### Calculated maximum atomic spin moments of crystals of three elements

Listed below are 10 crystals of three elements with their maximum atomic spin moments, as obtained from PBE calculations in GPAW. The crystal structures used here had been relaxed beforehand with PBEsol. The mean atomic mass is not a calculated result but follows directly from the chemical formula.

```json
[
  {"crystal": "AlFe3Si", "structure": "Pm-3m", "max. spin moment of an atom (μB)": 1.76, "mean atomic mass (u)": 45},
  {"crystal": "Mn3CuN", "structure": "Pm-3m", "max. spin moment of an atom (μB)": 1.60, "mean atomic mass (u)": 48},
  {"crystal": "TiTaO4", "structure": "P-4m2", "max. spin moment of an atom (μB)": 0.62, "mean atomic mass (u)": 49},
  {"crystal": "CrAgS2", "structure": "C2/m", "max. spin moment of an atom (μB)": 2.48, "mean atomic mass (u)": 56},
  {"crystal": "FeNiGe", "structure": "P6_3/mmc", "max. spin moment of an atom (μB)": 2.07, "mean atomic mass (u)": 62},
  {"crystal": "Fe5CuSe6", "structure": "P-3m1", "max. spin moment of an atom (μB)": 2.11, "mean atomic mass (u)": 68},
  {"crystal": "Cr3Fe3Sn2", "structure": "Amm2", "max. spin moment of an atom (μB)": 2.03, "mean atomic mass (u)": 70},
  {"crystal": "Hf3Ti2Ga3", "structure": "P6_3/mcm", "max. spin moment of an atom (μB)": 0.19, "mean atomic mass (u)": 105},
  {"crystal": "Ta3Mn3Sn2", "structure": "P-6m2", "max. spin moment of an atom (μB)": 1.77, "mean atomic mass (u)": 118},
  {"crystal": "CeIr3B2", "structure": "P6/mmm", "max. spin moment of an atom (μB)": 0.35, "mean atomic mass (u)": 123}
]
```

The maximum atomic spin moment ranges from 0.19 μB for Hf3Ti2Ga3 to 2.48 μB for CrAgS2. Within this set of crystals, the maximum atomic spin moment cannot be inferred from the mean atomic mass, since no clear connection between the two is present. Of the crystals listed, 4 contain iron. Their mean maximum atomic spin moment is 1.99 μB, against 1.17 μB for the remaining entries.